### The elastic constant C44, formation energy and Young's modulus of crystals that contain silicon

Here we look at 9 crystals that contain silicon. For each one, the table gives the elastic constant C44, formation energy and Young's modulus as calculated with MACE-MPA-0 using MACE 0.3.16.

| crystal | structure | C44 (GPa) | formation energy (eV/atom) | Young's modulus (GPa) |
|---|---|---|---|---|
| LaAlPt2Si | P4/nmm | 43 | −1.117 | 74.29 |
| TaSiSb | P4/nmm | 112 | −0.282 | 251.01 |
| CeCo2SiGe | I4mm | 76 | −0.669 | 166.56 |
| Ni3PtSi8 | R-3m | 36 | −0.348 | 99.34 |
| La2CuSi | P4/mmm | 20 | −0.340 | 20.81 |
| Si9Sn2C | P3 | 26 | 0.163 | 78.43 |
| SiGe | R-3m | 41 | −0.004 | 117.64 |
| MoSiC2 | P6_3mc | 73 | 0.131 | 226.35 |
| FeCoSi4 | R-3m | 42 | −0.394 | 113.20 |

A quick scan shows that the elastic constant C44 ranges from 20 GPa for La2CuSi up to 112 GPa for TaSiSb. As a general pattern, the Young's modulus tends to be higher where the elastic constant C44 is higher. Some crystals may not follow it. Looking closely, LaAlPt2Si and Ni3PtSi8 do not fit the pattern. The elastic constant C44 is 43 GPa for LaAlPt2Si and 36 GPa for Ni3PtSi8, while the Young's modulus is 74.29 GPa for LaAlPt2Si and 99.34 GPa for Ni3PtSi8, so the Young's modulus of LaAlPt2Si is lower.